The following table reports calculated values of the densities of states near the Fermi level for 8 crystals of space group P-4m2, obtained at the PBEsol level in CP2K. The crystal structures used here had previously been relaxed with r2SCAN. The mean atomic mass requires no calculation, since it is fixed by the formula of each crystal.

```
crystal     mean atomic mass (u)  DOS within 0.2 eV of the Fermi level (states/eV per atom)
Zr2GaSb3                   102.9                                                      0.368
Zr2AlSb3                    95.8                                                      0.374
Zr2PdSb3                   109.0                                                      0.531
Zr2CuSb3                   101.9                                                      0.571
TaCo3Ru3Mo                  94.6                                                      0.930
NiPd2MoGe2                  85.5                                                      1.059
TaNbCo3Ru3                  94.2                                                      1.105
TiTaCo3Ru3                  88.6                                                      1.215
```

Zr2GaSb3 has the lowest density of states near the Fermi level in the table, 0.368 states/eV per atom, whereas that of TiTaCo3Ru3, 1.215 states/eV per atom, is the highest. Taken together, the entries show the mean atomic mass falling as the density of states near the Fermi level grows in most cases, so that a higher density of states near the Fermi level mostly goes with a lower mean atomic mass. A counterexample is provided by Zr2PdSb3, whose density of states near the Fermi level is higher than that of Zr2GaSb3 (0.531 states/eV per atom against 0.368 states/eV per atom) while its mean atomic mass is higher (109.0 u against 102.9 u). For the 4 crystals that contain zirconium, the mean density of states near the Fermi level comes to 0.461 states/eV per atom, and for the remaining crystals to 1.077 states/eV per atom.